The table below contains 7 crystals of three elements, together with their mean nearest-neighbour distance and net spin moment per atom as calculated in VASP with MS-B86bl.

| crystal | structure | mean nearest-neighbour distance (Å) | net moment per atom (μB) |
|---|---|---|---|
| GdMg2Pt9 | R-3m | 2.725 | 0.59 |
| MnCo2Pb | Heusler | 2.629 | 1.33 |
| BaRuO3 | cubic perovskite | 2.186 | 0.41 |
| Pr2SeO2 | P-3m1 | 2.519 | 0.80 |
| FeSiGe | I4/mmm | 2.373 | 0.05 |
| Cu6SiO8 | F-43m | 1.832 | 0.40 |
| Pr2TeO2 | P-3m1 | 2.564 | 0.80 |

The table shows a tendency for the mean nearest-neighbour distance to be larger in crystals whose net spin moment per atom is larger. One exception concerns Pr2SeO2 and GdMg2Pt9. The net spin moment per atom is larger for Pr2SeO2 (0.80 μB) than for GdMg2Pt9 (0.59 μB), while the mean nearest-neighbour distance of Pr2SeO2, at 2.519 Å, is smaller than that of GdMg2Pt9, at 2.725 Å. The net spin moment per atom ranges from 0.05 μB for FeSiGe to 1.33 μB for MnCo2Pb.